Calculated gap between filled and empty levels and maximum atomic spin moment of point defects in crystals that contain oxygen

Listed here are the gap between filled and empty levels and maximum atomic spin moment of 8 point defects in crystals that contain oxygen, each value calculated with PBE0@PBE in GPAW. Before the calculations, the crystal structures had been relaxed with PBEsol.

```
crystal    crystal structure                                                               defect  gap between filled and empty levels (eV)  max. spin moment of an atom (μB)
HfO2                I4_1/amd  Nb-doped, −0.5% biaxial strain in the (001) plane, cell of 30 atoms                                     2.331                              0.65
Ba4Nb2O9              P6_3/m                           Ba vacancy (site 3 of 3), cell of 29 atoms                                     1.094                              0.16
Al2O3                   C2/m                                            N-doped, cell of 30 atoms                                     4.301                              0.28
NaH3SO5                   Cc                                                                 5% N                                     5.342                              0.33
SiGeO4                  P2_1                                            F-doped, cell of 24 atoms                                     2.766                              0.22
Ca4Al6O13              I-43m                                                              3.85% N                                     3.969                              0.28
GaInO3                    Cm                           In vacancy (4-fold site), cell of 29 atoms                                     1.648                              0.47
Si3GeO8                   C2                           Si vacancy (site 1 of 2), cell of 23 atoms                                     3.186                              0.59
```

In this table the largest maximum atomic spin moment belongs to Nb-doped HfO2, with 0.65 μB, and the smallest maximum atomic spin moment to the Ba vacancy in Ba4Nb2O9, with 0.16 μB. Knowing the maximum atomic spin moment of a crystal in this table tells little about its gap between filled and empty levels.